Summary of elastic constant C33 and elastic constant C11 for crystals of space group P-6m2

The table lists the elastic constant C33 and elastic constant C11 of 12 crystals of space group P-6m2, calculated with PET-OMat-S in UPET. The column of mean atomic mass is derived from the chemical formula alone. It should be kept in mind that some of these crystals are known only from calculations. Whether all of them can be made is not shown here.

| crystal | mean atomic mass (u) | C33 (GPa) | C11 (GPa) |
|---|---|---|---|
| W3MoN4 | 87.9 | 565 | 587.5 |
| ZrHfAl3C4 | 44.3 | 339 | 390.2 |
| NiRu2Mo | 89.2 | 427 | 379.6 |
| Ti6CrAlC4 | 34.5 | 333 | 337.2 |
| Ti4AlCdC2 | 44.4 | 246 | 267.6 |
| MgMn6Al2GaAs3 | 54.0 | 222 | 243.5 |
| NiPd2PtGe2 | 102.0 | 171 | 240.2 |
| TiIn2CoN4 | 49.1 | 152 | 196.6 |
| Ca2AgAuP2 | 74.5 | 82 | 146.4 |
| SrAlPt | 103.2 | 49 | 98.5 |
| Zn3Pt3Sn2 | 127.3 | 201 | 75.3 |
| Rb2HfCdS4 | 73.8 | 15 | 41.3 |

A higher elastic constant C33 mostly goes with a higher elastic constant C11. One departure from this is found for Zn3Pt3Sn2 compared with TiIn2CoN4. The elastic constant C33 is higher for Zn3Pt3Sn2 (201 GPa against 152 GPa), but the elastic constant C11 is lower (75.3 GPa against 196.6 GPa). For W3MoN4, an elastic constant C33 of 565 GPa is obtained, the highest in the table. The lowest, 15 GPa, is obtained for Rb2HfCdS4.